The table below lists the net spin moments per atom of 16 crystals of two elements, calculated with PBEsol in FLEUR. The mean atomic mass requires no calculation beyond the formula itself.

| crystal | mean atomic mass (u) | net moment per atom (μB) |
|---|---|---|
| EuAu5 (P6/mmm) | 189.47 | 1.2 |
| Fe2Te3 (P-31c) | 98.90 | 0.4 |
| LuCo2 (cubic Laves) | 97.61 | 0.6 |
| EuGa2 (P6/mmm) | 97.14 | 2.3 |
| VPd3 (Cu3Au type) | 92.55 | 0.3 |
| FeSb (NiAs type) | 88.80 | 0.6 |
| Fe4Pt (I4/mmm) | 83.69 | 2.2 |
| VSe (NiAs type) | 64.96 | 1.0 |
| Fe5Pd (P-3m1) | 64.27 | 2.2 |
| GaFe (P2_13) | 62.78 | 0.9 |
| Mn3Ga (I4/mmm) | 58.63 | 0.4 |
| FeCo3 (Cu3Au type) | 58.16 | 1.8 |
| MnCo (CsCl type) | 56.94 | 2.0 |
| MnFe4 (Fmmm) | 55.66 | 1.8 |
| PrB6 (Pm-3m) | 29.40 | 0.3 |
| Be2Fe (P6_3/mmc) | 24.62 | 0.6 |

Comparing the net spin moment per atom with the mean atomic mass across the table, no consistent relation emerges.